Take 17 crystals that contain magnesium. Their band gap and formation energy, as listed below, were obtained from PBEsol calculations in VASP.

| crystal | band gap (eV) | formation energy (eV/atom) |
|---|---|---|
| MgNb6In (P-4m2) | 0.0 | 0.1283 |
| MgCo6Si5Ge (P-6m2) | 0.0 | -0.5123 |
| Li5Mg (P-62m) | 0.0 | -0.0231 |
| Mg4Se3S (Cc) | 2.6 | -1.2660 |
| Mg2Au3 (P-3m1) | 0.0 | -0.3866 |
| Ba3MgSi8 (Cmmm) | 0.0 | -0.2017 |
| Mg3Au (P-6m2) | 0.0 | -0.1997 |
| Mg4Ta2Se9 (P-3c1) | 0.4 | -0.8829 |
| Ca5MgSe6 (Cm) | 2.9 | -1.6248 |
| MgZnCd2Se4 (Imm2) | 1.0 | -0.7332 |
| LiMg2Ge (F-43m) | 0.0 | -0.1376 |
| Mg3CdF8 (Cmcm) | 5.1 | -3.1912 |
| Mg2ZnO3 (P2_1/m) | 3.0 | -2.3478 |
| MgCd7Si4 (P-43m) | 0.0 | 0.1538 |
| MgCd2Hg3Te6 (P3m1) | 0.0 | -0.3303 |
| Mg2ScNbO6 (Pmm2) | 2.5 | -2.7216 |
| CaMg4Sc (F-43m) | 0.0 | -0.0160 |

Put the band gap next to the formation energy. Where the band gap is larger, the formation energy is mostly lower. Not every pair follows this. For Ca5MgSe6, the band gap is 2.9 eV, above the 2.5 eV of Mg2ScNbO6. But the formation energy of Ca5MgSe6 is -1.6248 eV/atom, which is higher than the -2.7216 eV/atom of Mg2ScNbO6. MgCd7Si4 has the highest formation energy here, 0.1538 eV/atom. Mg3CdF8 has the lowest, -3.1912 eV/atom. Band gaps calculated with PBEsol are usually smaller than measured ones.